The table below lists the volume per atom and band gap of 20 crystals that contain gallium, calculated with r2SCAN in the unnamed code. No calculation is behind the mean atomic mass. It is fixed by the formula.

```
crystal        structure  mean atomic mass (u)  volume per atom (Å³)  band gap (eV)
ScGa3N4            P-43m                  38.8                 12.12           2.80
Mg2Be9Ga           P-62m                  16.6                 11.17           0.00
Ta2Ga3              P4/m                 114.2                 16.06           0.00
Zn2AlGaIn2O8         R3m                  41.8                 11.41           2.01
GaAgO2          P6_3/mmc                  52.4                 11.97           1.13
AlGa3In2As6           Cm                  76.3                 24.61           0.64
YGa3N4                Pm                  44.3                 12.93           1.67
Al2GaSb2P             Cm                  66.4                 25.96           1.05
AlGa2As3            P3m1                  65.2                 22.80           1.25
Al3Ga2Sb5             C2                  82.9                 29.22           1.20
ScGaN2              Pmmn                  35.7                 10.41           1.88
Ba3Sr3GaBiO2       P-4m2                  98.6                 29.55           0.00
LiLaGa6           P4/mmm                  70.5                 19.04           0.00
AlGa3As3N           P3m1                  59.4                 19.85           0.00
GaIn4As5            Imm2                  90.4                 27.27           0.15
AlGa7Pt4           P-43m                 107.9                 17.34           0.00
Ga6Sb3As2P          P3m1                  80.4                 25.34           0.00
AlGa2In3As3P3       P31m                  69.0                 24.24           0.66
BaGa2O4           P6_322                  48.7                 15.93           3.72
Al3Ga2InAs6           Cm                  65.4                 23.71           1.25
```

The largest volume per atom in the table belongs to Ba3Sr3GaBiO2 (29.55 Å³), the smallest to ScGaN2 (10.41 Å³). Mean atomic mass and volume per atom tend to rise together here, with some exceptions. One exception: Ta2Ga3 has the higher mean atomic mass (114.2 u against 66.4 u for Al2GaSb2P), yet its volume per atom (16.06 Å³) is smaller than that of Al2GaSb2P (25.96 Å³). Another departure from the trend involves AlGa7Pt4 and AlGa3In2As6. Although the mean atomic mass of AlGa7Pt4 is higher (107.9 u versus 76.3 u), its volume per atom of 17.34 Å³ is smaller than the value of 24.61 Å³ for AlGa3In2As6. The 3 crystals that contain antimony have a mean volume per atom of 26.84 Å³. The others average 18.26 Å³.